Calculated values of transverse speed of sound and longitudinal speed of sound, crystals that contain germanium

For 10 crystals that contain germanium, the transverse speed of sound and longitudinal speed of sound were calculated with PET-MAD-S 1.6 in UPET. The results are given below. The column for mean atomic mass is derived from the formula of each crystal and involves no calculation.

| crystal | transverse speed of sound (km/s) | longitudinal speed of sound (km/s) | mean atomic mass (u) |
|---|---|---|---|
| MgGeO3 (R-3) | 4.6 | 8.1 | 29 |
| TaNbW2Si6Ge2 (Pm) | 4.0 | 6.3 | 80 |
| WMoSiGe3 (Amm2) | 3.8 | 6.0 | 88 |
| PdRuSiGe (P2_1) | 2.8 | 5.5 | 77 |
| Li2MoGeS6 (R-3) | 2.9 | 5.3 | 37 |
| Y2Re4SiGeC2 (Amm2) | 2.6 | 5.1 | 105 |
| Si3Ge4Pb (Cm) | 2.7 | 4.8 | 73 |
| Sr2Al3Ge3PbH3 (R3) | 2.5 | 4.2 | 57 |
| PdIrGe (P4/nmm) | 1.9 | 4.2 | 124 |
| Ge2Pb5C3 (P3m1) | 1.7 | 3.3 | 122 |

Crystals with a higher transverse speed of sound tend to have a higher longitudinal speed of sound as well, though not without exception. One exception is Li2MoGeS6 compared with PdRuSiGe. Its transverse speed of sound of 2.9 km/s exceeds the 2.8 km/s of PdRuSiGe, while its longitudinal speed of sound of 5.3 km/s is lower than the 5.5 km/s of PdRuSiGe.

At 4.6 km/s, the transverse speed of sound of MgGeO3 is the highest in the set. The transverse speed of sound of Ge2Pb5C3, 1.7 km/s, is the lowest. Averaged over the 3 crystals that contain lead, the transverse speed of sound is 2.3 km/s. For the rest of the table the mean is 3.2 km/s.